We calculated the density of states near the Fermi level and Fermi velocity of 12 crystals of space group F-43m with LDA, using Quantum ESPRESSO, and collected the results in this table. Before these calculations, all structures had been relaxed with PBEsol. The mean atomic mass is taken from the formula rather than from the calculations.

```
crystal,DOS within 0.2 eV of the Fermi level (states/eV per atom),mean atomic mass (u),mean Fermi velocity (×10⁵ m/s)
AlCuAgPd,0.32,76.2,10.827
CuAgPdGe,0.37,87.6,7.719
InNiCuSn,0.50,88.9,7.235
MnFeCoSn,0.87,72.1,1.504
NiCuAuSn,0.47,109.5,7.009
CuAgAuSn,0.23,121.8,10.837
CuAgPtSn,0.34,121.3,9.702
CoCuAgSn,0.71,87.3,4.567
NiCuPdSn,0.49,86.8,7.153
CuAgPdSn,0.33,99.1,10.188
NiCuAgSn,0.39,87.2,8.399
NbFeCoSi,0.39,58.9,2.254
```

On the whole, a higher Fermi velocity goes along with a lower density of states near the Fermi level in this table. Not every pair fits. The Fermi velocity of InNiCuSn is higher than that of NbFeCoSi (7.235 ×10⁵ m/s against 2.254 ×10⁵ m/s), and still the density of states near the Fermi level of InNiCuSn is higher (0.50 states/eV per atom against 0.39 states/eV per atom).